Table of band gaps for crystals that contain oxygen

The following table holds calculated values. It gives the band gaps for 15 crystals that contain oxygen. The calculations used HSEsol in VASP 6.6.1. The structures used here were not relaxed with the same method. Their relaxation had been done with PBEsol. The mean atomic mass is fixed by the composition. It was not calculated.

```json
[
  {"crystal": "LiAl5O8", "structure": "Pmna", "band gap (eV)": 6.848, "mean atomic mass (u)": 19.27},
  {"crystal": "Al2CO", "structure": "R3m", "band gap (eV)": 0.237, "mean atomic mass (u)": 20.49},
  {"crystal": "Mg2SiGeO6", "structure": "Cc", "band gap (eV)": 5.358, "mean atomic mass (u)": 24.53},
  {"crystal": "SrCaTi2O6", "structure": "I-42m", "band gap (eV)": 3.622, "mean atomic mass (u)": 31.94},
  {"crystal": "Li2TiWO6", "structure": "R3", "band gap (eV)": 4.974, "mean atomic mass (u)": 34.16},
  {"crystal": "HfSiO4", "structure": "Cmmm", "band gap (eV)": 3.459, "mean atomic mass (u)": 45.10},
  {"crystal": "ZrHfGe2O8", "structure": "Pm", "band gap (eV)": 5.489, "mean atomic mass (u)": 45.25},
  {"crystal": "Sr2ZrSnO6", "structure": "Amm2", "band gap (eV)": 4.276, "mean atomic mass (u)": 48.12},
  {"crystal": "TaVCdO6", "structure": "Cm", "band gap (eV)": 3.441, "mean atomic mass (u)": 48.92},
  {"crystal": "SrTiSeO2", "structure": "Pmm2", "band gap (eV)": 2.172, "mean atomic mass (u)": 49.29},
  {"crystal": "SnO2", "structure": "I4_1/amd", "band gap (eV)": 3.131, "mean atomic mass (u)": 50.24},
  {"crystal": "SnO2", "structure": "Pbcn", "band gap (eV)": 2.922, "mean atomic mass (u)": 50.24},
  {"crystal": "Ba2ZrTiO6", "structure": "P4mm", "band gap (eV)": 3.856, "mean atomic mass (u)": 50.97},
  {"crystal": "AlBiO3", "structure": "R3c", "band gap (eV)": 4.087, "mean atomic mass (u)": 56.79},
  {"crystal": "HfO2", "structure": "P4_2/mnm", "band gap (eV)": 5.515, "mean atomic mass (u)": 70.16}
]
```

LiAl5O8 has the largest band gap in the table, at 6.848 eV. Al2CO has the smallest, at 0.237 eV. In this table, the band gap and the mean atomic mass show no clear relation. In band gap, ZrHfGe2O8 and HfO2 hardly differ (5.489 eV and 5.515 eV). In mean atomic mass they differ clearly (45.25 u and 70.16 u).